The table below lists the distance to the site's neighbours and change in volume per atom of 9 indium-doped crystals, all calculated with PBEsol in GPAW.

| crystal | crystal structure | defect | mean distance to neighbours (Å) | change in volume (%) |
|---|---|---|---|---|
| ZrTiSi4 | F222 | In-doped, cell of 36 atoms | 2.94 | 1.825 |
| Si4GeC5 | I-4 | In-doped, cell of 40 atoms | 2.15 | 1.522 |
| ZrHf2TiO8 | Pm | In-doped, cell of 24 atoms | 2.21 | 1.205 |
| CdCu2SiSe4 | I-4 | In-doped, cell of 32 atoms | 2.65 | 1.109 |
| Pd | fcc | In-doped, cell of 27 atoms | 2.76 | 1.012 |
| SnSiO4 | Cmmm | In-doped, +1% biaxial strain in the (001) plane, cell of 24 atoms | 2.10 | 0.350 |
| SiGe5Sn3C9 | P31m | In-doped, cell of 36 atoms | 2.16 | 0.023 |
| CdPb3Se4 | R-3m | In-doped, cell of 32 atoms | 2.93 | -0.872 |
| GeSnTeSe | R3m | In-doped, cell of 28 atoms | 2.87 | -0.969 |

There is no clear pattern linking the distance to the site's neighbours to the change in volume per atom in this table. Looking at the 3 crystals that contain selenium, their distance to the site's neighbours averages 2.82 Å. The other crystals average 2.39 Å.